So what's in the table: 9 films that contain oxygen, with ionisation energy, band gap and electron affinity for each, worked out using rev-vdW-DF2 in CP2K 2026.2. For the structures, we started from ones relaxed with PBE.

```
crystal	crystal structure	film	ionisation energy (eV)	band gap (eV)	electron affinity (eV)
BaAgO2(001)	Cmcm	8.7 Å	4.386	0.868	3.52
Sr2ZrSnO6(100)	P4/mbm	11.6 Å	6.189	2.030	4.16
LaNbO4(001)	I4_1/a	5.9 Å	6.996	4.177	2.82
Al2O3(100)	C2/m	11.6 Å	7.117	4.355	2.76
MgTi2O5(001)	Cmcm	15.2 Å	6.401	2.107	4.29
ZrHfSO3(010)	–	10 Å, S at the surface	7.243	2.350	4.89
LiNbO3(10-11)	R-3	13.0 Å	7.691	3.639	4.05
ZrHfSeO3(010)	–	10 Å, Se at the surface	6.663	1.906	4.76
ZrHfO4(010)	–	10 Å, O at the surface	7.313	3.314	4.00
```

The range of ionisation energy runs from 4.386 eV for BaAgO2(001) up to 7.691 eV for LiNbO3(10-11). There's a general trend here: the higher the ionisation energy, the larger the band gap, more or less. One exception is ZrHfSO3(010) against LaNbO4(001): ZrHfSO3(010) has the higher ionisation energy (7.243 eV versus 6.996 eV), but its band gap is smaller, 2.350 eV versus 4.177 eV. Compare LiNbO3(10-11) with Al2O3(100) as well: LiNbO3(10-11) has a higher ionisation energy, 7.691 eV against 7.117 eV, and still its band gap of 3.639 eV is smaller than the 4.355 eV we get for Al2O3(100). Al2O3(100) and ZrHfSO3(010) have nearly the same ionisation energy, 7.117 eV and 7.243 eV, but their band gap differs clearly: 4.355 eV against 2.350 eV.